We calculated the band gap and lattice parameter a of 6 crystals with the cubic perovskite structure with mBEEF, running the calculations in VASP 6.6.1. The table gathers the results. The mean atomic mass was not calculated in the usual sense. You can get it from the formula alone.

| crystal | band gap (eV) | mean atomic mass (u) | a (Å) |
|---|---|---|---|
| BaScO3 | 0.000 | 46 | 4.21 |
| LaGaO3 | 4.058 | 51 | 3.87 |
| KTaO3 | 2.513 | 54 | 3.99 |
| GdGaO3 | 2.287 | 55 | 3.82 |
| BaNbO3 | 0.000 | 56 | 4.10 |
| BaTaO3 | 0.000 | 73 | 4.09 |

There is a tendency here, though not a strict law. A larger lattice parameter a generally goes with a smaller band gap. Not every pair follows this rule. LaGaO3 has a larger lattice parameter a than GdGaO3 (3.87 Å against 3.82 Å), yet its band gap is larger: 4.058 eV against 2.287 eV. Scanning the lattice parameter a column, you will find the largest value for BaScO3, at 4.21 Å, and the smallest for GdGaO3, at 3.82 Å.